Below are 19 crystals that contain scandium. The minimum optical phonon frequency and maximum zone-centre phonon frequency without LO shift shown for them are PET-MAD-S 1.6 results from UPET. One column is different. The mean atomic mass comes from the formula, not from the calculations.

| crystal | mean atomic mass (u) | min. optical phonon at Γ (cm⁻¹) | max. phonon at Γ, no LO shift (cm⁻¹) |
|---|---|---|---|
| ScAl2B3N6 (P31m) | 17.9 | 96.0 | 1069.1 |
| ScAlGaN3 (I4mm) | 30.6 | 146.2 | 744.6 |
| Y3ScAl2N6 (Pmmm) | 37.5 | -321.0 | 696.8 |
| Sc2AlIn2N5 (Imm2) | 41.7 | -190.0 | 689.7 |
| ScGaInN3 (I4mm) | 45.3 | -124.9 | 679.9 |
| YScGaN3 (P3m1) | 40.9 | 90.2 | 664.7 |
| YScInN3 (C2/m) | 48.5 | 106.1 | 624.3 |
| ScCuNF (P3m1) | 35.4 | -122.9 | 617.8 |
| ScInN2 (Pmmn) | 46.9 | 120.9 | 593.8 |
| ScBSe3 (I-4m2) | 58.5 | 42.3 | 589.9 |
| Y6ScInN8 (P2/m) | 50.3 | 91.5 | 579.0 |
| Sc4GaN5 (I4/m) | 32.0 | 71.6 | 576.0 |
| Sc4CN3 (Pm-3m) | 29.2 | 245.9 | 528.7 |
| La3Sc3Zn2C2 (P-4m2) | 70.6 | -38.4 | 519.1 |
| Sc3InB (Pm-3m) | 52.1 | 119.4 | 464.8 |
| ScGaGeS4 (I-4m2) | 45.1 | -110.0 | 326.7 |
| ScHfW2Mo2 (Imm2) | 130.5 | 131.2 | 306.1 |
| Lu2ScGa9 (P-3m1) | 85.2 | 73.0 | 239.5 |
| Y2ScNb (Pmm2) | 78.9 | 70.8 | 205.4 |

Now compare the mean atomic mass with the maximum zone-centre phonon frequency without LO shift. Crystals whose mean atomic mass is higher mostly have a lower maximum zone-centre phonon frequency without LO shift. This is a tendency, not a strict rule. Not every pair follows this. For ScGaInN3, the mean atomic mass is 45.3 u, above the 29.2 u of Sc4CN3. But the maximum zone-centre phonon frequency without LO shift of ScGaInN3 is 679.9 cm⁻¹, which is higher than the 528.7 cm⁻¹ of Sc4CN3.

If you see a negative phonon frequency below, read it as imaginary. Imaginary frequencies mean the structure is not stable. It would not stay in this form.